## Point defects in crystals that contain oxygen: defect formation energy, gap between filled and empty levels and maximum shift of a host atom

Each of the 8 point defects in crystals that contain oxygen in the table was calculated with AM05 in SIESTA 5.4.2, and the rows give the resulting defect formation energy, gap between filled and empty levels and maximum shift of a host atom.

| crystal | crystal structure | defect | defect formation energy (eV) | gap between filled and empty levels (eV) | max. shift of a host atom (Å) |
|---|---|---|---|---|---|
| SnO2 | I-42d | Sn vacancy, cell of 23 atoms | 6.33 | 1.0 | 0.81 |
| ZrHf3O8 | Pmmm | Zr-on-Hf antisite (site 3 of 3), cell of 24 atoms | 0.33 | 3.5 | 0.01 |
| TiSiO4 | P2 | Ti vacancy (site 2 of 3), cell of 35 atoms | 14.77 | 0.1 | 1.04 |
| ZrTiPb2O6 | Pmm2 | O vacancy (next to 2 Ti), cell of 29 atoms | 4.58 | 0.8 | 0.24 |
| ZrSi3O8 | Cmmm | O vacancy (next to 3 Si), cell of 23 atoms | 5.98 | 1.2 | 0.14 |
| BaSnO3 | P4/mmm | O vacancy (site 2 of 2), −3% biaxial strain in the (001) plane, cell of 29 atoms | 3.85 | 1.4 | 0.71 |
| K2PO3F | Pnma | K vacancy (7-fold site), cell of 27 atoms | 5.21 | 0.0 | 0.32 |
| Li6BrClO2 | P4/mmm | Li vacancy (2-fold site), cell of 29 atoms | 3.92 | 0.0 | 0.12 |

As a rule, where the defect formation energy is higher, the maximum shift of a host atom is larger too. The tendency does not hold for the O vacancy in ZrSi3O8 compared with the O vacancy in BaSnO3. With 5.98 eV its defect formation energy is higher than the 3.85 eV of the O vacancy in BaSnO3, while its maximum shift of a host atom of 0.14 Å is smaller than 0.71 Å. Although the O vacancy in BaSnO3 (3.85 eV) and the Li vacancy in Li6BrClO2 (3.92 eV) hardly differ in defect formation energy, the maximum shift of a host atom is 0.71 Å for the first and 0.12 Å for the second. The defect energies are given for neutral defects, with atoms exchanged with the pure elements.